## Calculated maximum atomic spin moment, distance to the site's neighbours and change in volume per atom for point defects in crystals that contain lithium

For 10 point defects in crystals that contain lithium, the maximum atomic spin moment, distance to the site's neighbours and change in volume per atom were computed at the PBE level with GPAW. The values are given in the table.

| crystal | crystal structure | defect | max. spin moment of an atom (μB) | mean distance to neighbours (Å) | change in volume (%) |
|---|---|---|---|---|---|
| LiYS2 | R-3m | 25% Ti | 0.671 | 2.565 | −5.0 |
| Li2AlGaTe4 | I-4 | 25% Br | 0.194 | 2.791 | 2.9 |
| LiCl | wurtzite | Te-doped, cell of 48 atoms | 0.338 | 2.769 | 2.2 |
| LiGaS2 | I-42d | As-doped, cell of 32 atoms | 0.290 | 2.554 | 1.4 |
| Li3BrCl2 | P3m1 | 12.5% Se | 0.337 | 2.572 | 0.0 |
| Li4BrCl3 | Cmmm | S-doped, cell of 32 atoms | 0.381 | 2.568 | 0.3 |
| Li5CuCl6 | P3m1 | Cd-doped, cell of 36 atoms | 0.236 | 2.811 | 3.2 |
| LiGa4Ru | P4/mmm | Mn-doped, cell of 24 atoms | 2.133 | 2.595 | −1.0 |
| Li2Se | antifluorite | As-doped, cell of 48 atoms | 0.214 | 2.624 | 0.2 |
| NaLiC2 | C2 | Ba-doped, cell of 24 atoms | 0.053 | 3.169 | 8.8 |

- Across the table, the change in volume per atom mostly decreased where the maximum atomic spin moment increased.
- One deviation concerned Te-doped LiCl and As-doped Li2Se. Although Te-doped LiCl had the larger maximum atomic spin moment, with 0.338 μB against 0.214 μB, its change in volume per atom (2.2 %) was larger than that of As-doped Li2Se (0.2 %).
- The calculations placed Mn-doped LiGa4Ru at the top of the range in maximum atomic spin moment, with 2.133 μB, and Ba-doped NaLiC2 at the bottom, with 0.053 μB.